### Point defects in crystals that contain hafnium: distance to the site's neighbours and change in volume per atom

Here are 9 point defects in crystals that contain hafnium with their distance to the site's neighbours and change in volume per atom. The values come from PET-OMat-S calculations run in UPET 0.3.1.

```
crystal	crystal structure	defect	mean distance to neighbours (Å)	change in volume (%)
HfWO5	Pm	5% N	2.11	-0.67
ZrHfWMo3	R3m	Ta-doped, cell of 24 atoms	2.72	0.64
Hf3Si3N8	R3	O-doped, cell of 28 atoms	1.91	0.75
Hf2S	P6_3/mmc	Se-doped, cell of 24 atoms	2.70	1.06
HfO2	P4_2/nmc	25% N, +1% biaxial strain in the (001) plane	2.15	1.15
Hf2SiGeO8	I-4	12.5% N	1.84	1.61
Hf2Ti2C3N	R-3m	8.33% P	2.42	2.92
ThHfSi2O8	I-4m2	P-doped, cell of 36 atoms	2.12	3.88
HfTi2N3	I4/mmm	25% Zr	2.23	4.21
```

HfTi2N3 with 25% Zr has the largest change in volume per atom in the table at 4.21 %, and HfWO5 with 5% N the smallest at −0.67 %. I don't see any clear relation between distance to the site's neighbours and change in volume per atom in this table.